The calculations cover 17 crystals of space group Pmmm that contain ruthenium. They were run with PET-OMat-S in UPET 0.3.1. The table collects the resulting bulk modulus, density and lattice parameter a.

| crystal | bulk modulus (GPa) | density (g/cm³) | a (Å) |
|---|---|---|---|
| Al8Co3Ru5 | 184.2 | 7.23 | 2.9619 |
| Ti2TaRuO8 | 215.4 | 6.28 | 3.0235 |
| TiTaCoRu | 206.8 | 10.94 | 3.0871 |
| TaCoNiRu | 229.3 | 12.65 | 3.7073 |
| NbCoRuMo | 229.7 | 9.97 | 3.6926 |
| Sc4AlInRu2 | 97.3 | 5.76 | 3.3243 |
| CoPdPtRu | 204.1 | 13.66 | 3.7902 |
| Co3Ni2Ru | 189.8 | 9.61 | 2.5185 |
| CoRu7 | 270.6 | 11.82 | 2.6816 |
| LaYRu6Si4 | 173.3 | 7.92 | 3.6197 |
| Co2NiRuSi8 | 154.4 | 5.12 | 3.7936 |
| TaCoIrRu | 264.7 | 15.77 | 3.8037 |
| Ta2Ni3Ru3 | 238.8 | 12.86 | 3.7446 |
| TaCoRuMo | 240.1 | 12.51 | 3.6888 |
| Co3RuSi8 | 165.4 | 5.12 | 3.8362 |
| TaAlCoRu | 207.1 | 10.85 | 3.0865 |
| NiRhRu2 | 255.9 | 11.46 | 2.6638 |

The bulk modulus and the density tend to go together. A higher bulk modulus mostly comes with a higher density. Compare NbCoRuMo with CoPdPtRu. The bulk modulus of NbCoRuMo is higher, 229.7 GPa against 204.1 GPa. But the density of NbCoRuMo is lower, 9.97 g/cm³ against 13.66 g/cm³. The bulk modulus is highest for CoRu7 (270.6 GPa). It is lowest for Sc4AlInRu2 (97.3 GPa).